Calculated density of states near the Fermi level and work function of films with (001) faces

The table lists density of states near the Fermi level and work function for 7 films with (001) faces. All values were calculated with RPBE in PySCF. Before these calculations, all structures had been relaxed with PBEsol.

```
crystal,crystal structure,film,DOS within 0.2 eV of the Fermi level (states/eV per atom),work function (eV)
Cd2Sn(001),–,"7 Å, Cd at the surface",0.522,3.87
Ag2W11(001),–,"8 Å, Ag at the surface",0.886,4.18
La(001),fcc,10.3 Å,1.699,2.59
Mo(001),bcc,6.3 Å,1.214,3.71
In2W11(001),–,"8 Å, In at the surface",0.557,4.30
W(001),–,"8 Å, W at the surface",0.803,4.18
InP(001),rock salt,13.7 Å,0.514,4.52
```

Of all crystals listed, InP(001) has the largest work function (4.52 eV) and La(001) the smallest (2.59 eV). The density of states near the Fermi level and the work function tend to move in opposite directions in this table.

Compare Ag2W11(001) with Cd2Sn(001). The density of states near the Fermi level is 0.886 states/eV per atom for Ag2W11(001) and 0.522 states/eV per atom for Cd2Sn(001). The work function is 4.18 eV for Ag2W11(001) and 3.87 eV for Cd2Sn(001), so Ag2W11(001) has the larger work function despite its higher density of states near the Fermi level. Of the crystals listed, 3 contain tungsten. Their mean work function is 4.22 eV, against 3.67 eV for the others.